The following table contains lattice parameter a and minimum optical phonon frequency for 12 crystals of the WC type. The values were calculated with UPET 0.3.1 at the PET-OMAD-S level.

```
crystal  a (Å)  min. optical phonon at Γ (cm⁻¹)
WN       2.846                           465.35
TaC      3.023                           445.05
WSi      3.078                           350.40
TiSe     3.363                           276.99
HfSe     3.470                           223.02
IrRu     2.704                           181.12
CuRu     2.603                           132.17
MgBi     3.706                           121.87
CuIr     2.654                           115.08
CdPt     2.932                            86.09
ZnHg     3.259                            77.13
AuPt     2.773                            40.33
```

Of all entries, the lattice parameter a is largest for MgBi (3.706 Å) and smallest for CuRu (2.603 Å). No systematic connection is found between the lattice parameter a and the minimum optical phonon frequency of the crystals listed.